The table below lists the minimum optical phonon frequency and static permittivity of 15 crystals of two elements, all calculated with LDA in the unnamed code.

\begin{tabular}{lrrr}
\hline
crystal & structure & min. optical phonon at Γ (cm⁻¹) & static relative permittivity \\
\hline
CeO2 & fluorite & 293 & 26.7 \\
AlN & wurtzite & 240 & 8.5 \\
SiO2 & rutile & 218 & 10.4 \\
AlN & NiAs type & 208 & 17.8 \\
ZrO2 & P4\_2/nmc & 143 & 40.4 \\
ZrO2 & I4\_1/amd & 121 & 14.8 \\
GeO2 & P3\_121 & 121 & 6.5 \\
Ge3N4 & P31c & 113 & 9.6 \\
CeO2 & I4\_1/amd & 111 & 19.7 \\
SnO2 & P3\_121 & 104 & 9.8 \\
Mg2C3 & Pnnm & 101 & 10.5 \\
GeS2 & I-42d & 91 & 10.0 \\
Y2Se3 & P-3m1 & 79 & 21.8 \\
WSe2 & P6\_3/mmc & 25 & 13.1 \\
HfO2 & P3\_121 & 25 & 4.4 \\
\hline
\end{tabular}

Among these crystals, ZrO2 (P4_2/nmc) has the highest static permittivity (40.4). The lowest value, 4.4, is found for HfO2. Next, look at static permittivity against minimum optical phonon frequency. Here the values do not follow any clear pattern. Even with almost the same static permittivity, 10.4 for SiO2 and 10.5 for Mg2C3, these two crystals differ clearly in minimum optical phonon frequency, at 218 cm⁻¹ and 101 cm⁻¹.